The band gaps given here for 7 crystals of space group I-4m2 are computed values. They come from PBEsol+SOC calculations carried out with GPAW 26.7.0. The atomic positions and cell shapes were taken from a prior PBEsol relaxation. The column for mean atomic mass needs no calculation. The formula of each crystal determines it.

```
crystal	mean atomic mass (u)	band gap (eV)
TiGeO4	31	2.507
Si5Ge	36	0.397
Sc2AlInN4	36	1.331
ZrHfO4	56	3.965
SiGe5	65	0.253
ZrHfS4	66	0.198
ZrHfSe4	98	0.000
```

The band gap generally decreases with increasing mean atomic mass. This holds for most, though not necessarily all, of the crystals. Compare ZrHfO4 with Si5Ge. The mean atomic mass is 56 u for ZrHfO4 and 36 u for Si5Ge. The band gap, however, is 3.965 eV for ZrHfO4 and 0.397 eV for Si5Ge, so that of ZrHfO4 is larger. In the series ZrHfO4 3.965 eV, ZrHfS4 0.198 eV, ZrHfSe4 0.000 eV, one element moves down its group. The band gap falls at each step. Of all crystals listed, ZrHfO4 has the largest band gap (3.965 eV). ZrHfSe4 has the smallest band gap (0.000 eV).